For 11 films with (11-20) faces, we calculated minimum direct gap and surface energy with PBEsol as implemented in the unnamed plane-wave code, and the results are collected below.

| crystal | crystal structure | film | minimum direct gap (eV) | surface energy (J/m²) |
|---|---|---|---|---|
| ZnBeS2(11-20) | R3m | 5.4 Å | 2.28 | 0.59 |
| Zn5Te2Se2S(11-20) | R3m | 6.1 Å | 1.91 | 0.35 |
| InCdSbS(11-20) | R3m | 4.4 Å | 1.89 | 0.28 |
| CdPbSeS(11-20) | R3m | 6.3 Å | 1.75 | 0.33 |
| Ga3In2As5(11-20) | R3m | 4.1 Å | 1.70 | 0.48 |
| AlIn4As2P3(11-20) | R3m | 8.3 Å | 1.29 | 0.60 |
| ZnHgSeS(11-20) | R3m | 8.1 Å | 1.20 | 0.30 |
| ZnCdO2(11-20) | P3m1 | 8.4 Å | 0.75 | 0.75 |
| GeSnPb3C3(11-20) | P3m1 | 3.9 Å | 0.74 | 0.72 |
| BaNiO3(11-20) | P6_3mc | 8.4 Å | 0.64 | 0.93 |
| Hg2SeS(11-20) | P3m1 | 10.6 Å | 0.56 | 0.19 |

Knowing the surface energy of a crystal here tells you little about its minimum direct gap. At one end of the minimum direct gap range we find ZnBeS2(11-20) with 2.28 eV, and at the other end Hg2SeS(11-20) with 0.56 eV. ZnBeS2(11-20) and AlIn4As2P3(11-20) have nearly the same surface energy (0.59 J/m² and 0.60 J/m²), but clearly different minimum direct gaps: 2.28 eV against 1.29 eV. Among the crystals that contain sulfur, 6 in number, the mean minimum direct gap is 1.60 eV. For the other crystals it is 1.02 eV.